The change in volume per atom and distance to the site's neighbours listed here for 14 point defects in crystals that contain germanium are calculated values. We obtained them with PBE in VASP.

<table>
<tr><th>crystal</th><th>crystal structure</th><th>defect</th><th>change in volume (%)</th><th>mean distance to neighbours (Å)</th></tr>
<tr><td>GeS</td><td>R3m</td><td>25% Sb, −3% biaxial strain in the (0001) plane</td><td>11.4</td><td>2.749</td></tr>
<tr><td>Zr2TiGeO8</td><td>Pmmm</td><td>25% La</td><td>5.3</td><td>2.329</td></tr>
<tr><td>GeSnO4</td><td>Cmmm</td><td>F-doped, cell of 24 atoms</td><td>3.4</td><td>2.173</td></tr>
<tr><td>Si7Ge2C3</td><td>Cm</td><td>Bi-doped, cell of 36 atoms</td><td>2.2</td><td>2.606</td></tr>
<tr><td>Co4Si3Ge</td><td>R3</td><td>Sn-doped, cell of 32 atoms</td><td>2.1</td><td>2.662</td></tr>
<tr><td>Si5GeSn4</td><td>Cm</td><td>12.5% Sb</td><td>0.9</td><td>2.690</td></tr>
<tr><td>Si3Ge3Sn2</td><td>P3m1</td><td>16.7% Al</td><td>0.9</td><td>2.637</td></tr>
<tr><td>Ge5Sn3</td><td>P3m1</td><td>16.7% In</td><td>0.0</td><td>2.674</td></tr>
<tr><td>GePbO4</td><td>Cmmm</td><td>Sb-doped, cell of 24 atoms</td><td>-0.8</td><td>2.045</td></tr>
<tr><td>GeTe</td><td>R3m</td><td>Sb-doped, +1.6% biaxial strain in the (0001) plane, cell of 32 atoms</td><td>-1.0</td><td>2.976</td></tr>
<tr><td>PdGe</td><td>Pnma</td><td>12.5% Si</td><td>-1.1</td><td>2.633</td></tr>
<tr><td>EuZn2Ge2</td><td>P4/nmm</td><td>12.5% Cu</td><td>-1.3</td><td>2.543</td></tr>
<tr><td>CeCu2SiGe</td><td>I4mm</td><td>25% Ni</td><td>-2.0</td><td>2.375</td></tr>
<tr><td>Si2Ge3Sn7</td><td>P3m1</td><td>14.3% Ga</td><td>-4.1</td><td>2.667</td></tr>
</table>

The largest distance to the site's neighbours here is that of Sb-doped GeTe, 2.976 Å, and the smallest is that of Sb-doped GePbO4, 2.045 Å. The change in volume per atom and the distance to the site's neighbours do not follow each other in any clear way here. Averaging the distance to the site's neighbours over the 3 crystals that contain oxygen gives 2.182 Å. The same average over the other crystals gives 2.656 Å.